For 9 crystals of space group P-3m1, the heat capacity at 300 K, elastic constant C12 and entropy at 298 K given below were obtained from PBEsol calculations carried out in VASP.

| crystal | isobaric heat capacity at 300 K (J/(K·mol of atoms)) | C12 (GPa) | entropy at 298 K (J/(K·mol of atoms)) |
|---|---|---|---|
| Hf2TaC3 | 18.9 | 137.6 | 20 |
| ZrTaN2 | 20.3 | 144.8 | 20 |
| TiAl | 23.6 | 75.6 | 28 |
| CaMg2Sb2 | 24.0 | 29.7 | 36 |
| SrCd2P2 | 23.9 | 38.5 | 36 |
| Mg3Sb2 | 24.2 | 39.5 | 37 |
| SrCd2As2 | 24.6 | 34.7 | 42 |
| Sn3Te2S | 25.8 | 26.6 | 48 |
| Pb3Te2S | 25.5 | 25.2 | 51 |

A higher entropy at 298 K is, for most entries, accompanied by a lower elastic constant C12. One exception concerns Mg3Sb2 and CaMg2Sb2. The entropy at 298 K is higher for Mg3Sb2 (37 J/(K·mol of atoms)) than for CaMg2Sb2 (36 J/(K·mol of atoms)), whereas the elastic constant C12 is higher for Mg3Sb2 (39.5 GPa) than for CaMg2Sb2 (29.7 GPa). The highest elastic constant C12 in the table belongs to ZrTaN2 (144.8 GPa), the lowest elastic constant C12 to Pb3Te2S (25.2 GPa).